Results for crystals of space group P2_1/m that contain sulfur: density, volume per atom and lattice parameter b

Listed here are density, volume per atom and lattice parameter b for 9 crystals of space group P2_1/m that contain sulfur. They were obtained from calculations with VASP 6.6.1 at the r2SCAN+rVV10 level.

| crystal | density (g/cm³) | volume per atom (Å³) | b (Å) |
|---|---|---|---|
| Mo2SeS3 | 5.41 | 18.8 | 3.207 |
| W2Se3S | 8.78 | 20.1 | 3.265 |
| TiS3 | 3.22 | 18.6 | 3.407 |
| CrCoS2Br2 | 4.44 | 20.9 | 3.442 |
| HfS3 | 5.61 | 20.3 | 3.589 |
| ZrS3 | 3.72 | 20.9 | 3.637 |
| HfSeS | 6.71 | 23.9 | 3.688 |
| HfS2 | 6.81 | 19.7 | 3.779 |
| GeSnSeS | 5.17 | 24.3 | 3.898 |

Crystals with a larger volume per atom tend to have a larger lattice parameter b as well, though not in every case. CrCoS2Br2 and HfS2 do not follow this tendency. CrCoS2Br2 has the larger volume per atom (20.9 Å³ against 19.7 Å³), but its lattice parameter b (3.442 Å) is smaller than that of HfS2 (3.779 Å). In this table the lattice parameter b is largest for GeSnSeS and smallest for Mo2SeS3, with values of 3.898 Å and 3.207 Å.